**Worked example on crystals of space group P3m1: minimum direct gap, density and volume per atom**

For this exercise, the minimum direct gap, density and volume per atom of 13 crystals of space group P3m1 were calculated with LDA, using Quantum ESPRESSO 7.5, and collected in the table below.

| crystal | minimum direct gap (eV) | density (g/cm³) | volume per atom (Å³) |
|---|---|---|---|
| ZrHfTiO6 | 2.1 | 7.7 | 10.0 |
| ScAl3N4 | 3.0 | 3.4 | 11.1 |
| LaScO3 | 3.8 | 5.9 | 13.2 |
| Al2CS | 2.4 | 2.7 | 15.0 |
| SrGaSiH | 1.1 | 4.4 | 17.4 |
| Zn4SeS3 | 1.6 | 4.7 | 19.3 |
| AlGa3P4 | 1.4 | 3.8 | 19.7 |
| Ga6As5P | 0.6 | 5.3 | 21.6 |
| Al6As5P | 2.0 | 3.6 | 22.0 |
| MgZn2Se3 | 1.5 | 4.8 | 22.7 |
| Y2AsN | 1.3 | 4.7 | 23.4 |
| BaBeSe2 | 1.4 | 4.6 | 27.4 |
| GaAlSb2 | 0.2 | 5.0 | 28.0 |

The largest volume per atom in the table belonged to GaAlSb2, at 28.0 Å³, while ZrHfTiO6 had the smallest volume per atom, at 10.0 Å³. On the whole, the minimum direct gap was smaller where the volume per atom was larger. Comparing Al6As5P with SrGaSiH gave a counterexample. The volume per atom of Al6As5P, 22.0 Å³, was larger than that of SrGaSiH, 17.4 Å³, whereas its minimum direct gap, 2.0 eV, was larger than the 1.1 eV found for SrGaSiH.